For 8 crystals that contain germanium, the transverse speed of sound and elastic constant C33 were calculated with PET-OMat-S in UPET 0.3.1 and collected in the table below.

| crystal | transverse speed of sound (km/s) | C33 (GPa) |
|---|---|---|
| Li2CdSiGe2 (R3m) | 2.31 | 88.0 |
| NiPdGe (P3m1) | 1.44 | 85.9 |
| Al2PdGe2 (P-3m1) | 1.06 | 76.4 |
| Ge4SnC (P3m1) | 2.25 | 125.5 |
| Ti3Nb3SiGe2 (P-62m) | 3.56 | 220.7 |
| GeSn2C (P-4m2) | 2.32 | 91.5 |
| ZrCo6SiGe5 (P6mm) | 3.46 | 426.0 |
| Si4Ge5Sn (I-4m2) | 3.22 | 107.8 |

A higher transverse speed of sound tended to go with a higher elastic constant C33 in this table. Not every pair followed it. GeSn2C had a higher transverse speed of sound than Ge4SnC (2.32 km/s against 2.25 km/s), but an elastic constant C33 of 91.5 GPa, which was lower than the 125.5 GPa of Ge4SnC. The 4 crystals that contain silicon averaged 3.14 km/s in transverse speed of sound, while all other crystals averaged 1.77 km/s.